## Minimum direct gaps in crystals that contain hafnium from calculations

I calculated the minimum direct gaps of 17 crystals that contain hafnium with HSE03. The program used was the unnamed code. The results are collected in the table. Before these calculations, all structures were relaxed with PBE. Unlike the other values, the mean atomic mass is not a result of the calculations. It is taken from the formula.

| crystal | structure | minimum direct gap (eV) | mean atomic mass (u) |
|---|---|---|---|
| HfTiNi2Sn2 | Pmn2_1 | 0.414 | 96.9 |
| ZrHfTi2S8 | Amm2 | 0.890 | 51.8 |
| HfSiC2 | P3m1 | 1.264 | 57.6 |
| Zr3Hf3N8 | Imm2 | 1.722 | 65.8 |
| HfWO5 | I4mm | 2.677 | 63.2 |
| BaSrHfPbO6 | Pmm2 | 2.761 | 70.7 |
| HfSn3O8 | C2/m | 3.119 | 55.2 |
| Hf3GeO8 | C2/m | 3.684 | 61.3 |
| HfZnO3 | Cm | 4.362 | 58.4 |
| ZrHf3O8 | P2/m | 5.097 | 62.9 |
| HfO2 | fluorite | 5.126 | 70.2 |
| Sr2HfSnO6 | I4/m | 5.328 | 56.8 |
| Cs2HfCl6 | Fm-3m | 5.360 | 73.0 |
| SrCaHf2O6 | Pmm2 | 5.463 | 58.1 |
| HfO2 | P2_1/c | 5.492 | 70.2 |
| HfSiO4 | F-43m | 6.034 | 45.1 |
| HfO2 | P4_2/nmc | 6.150 | 70.2 |

The minimum direct gap does not show a clear connection to the mean atomic mass here. HfSiO4 and HfO2 (P4_2/nmc) have nearly the same minimum direct gap, 6.034 eV and 6.150 eV. Their mean atomic mass, however, is clearly different: 45.1 u against 70.2 u. The table spans values of the minimum direct gap from 0.414 eV to 6.150 eV. The top value is found for HfO2 (P4_2/nmc). The bottom value is found for HfTiNi2Sn2.